The transverse speed of sound, formation energy and bulk modulus shown below were not measured but calculated, with PBEsol in SIESTA 5.4.2, for 8 crystals that contain chromium.

```
crystal,transverse speed of sound (km/s),formation energy (eV/atom),bulk modulus (GPa)
TaCr (Cmmm),2.449,0.152,231.77
HfCrMo2 (P2/m),2.579,0.134,216.46
CsCrS2 (R-3m),2.781,-1.105,61.46
VCr (CsCl type),3.079,-0.080,245.09
KCrS2 (R-3m),3.431,-1.141,64.62
TiCrH (Amm2),3.610,-0.143,182.86
CrWO6 (P4/mmm),4.703,-1.839,236.17
TiCr3N4 (Pm-3m),5.137,-1.113,264.55
```

In most cases, the crystal with the higher formation energy of a pair is also the one whose transverse speed of sound is lower, so one property tends to fall as the other rises. The comparison of VCr with CsCrS2 goes against the trend. Although VCr has the higher formation energy of the two, -0.080 eV/atom rather than -1.105 eV/atom, its transverse speed of sound is higher: 3.079 km/s against 2.781 km/s.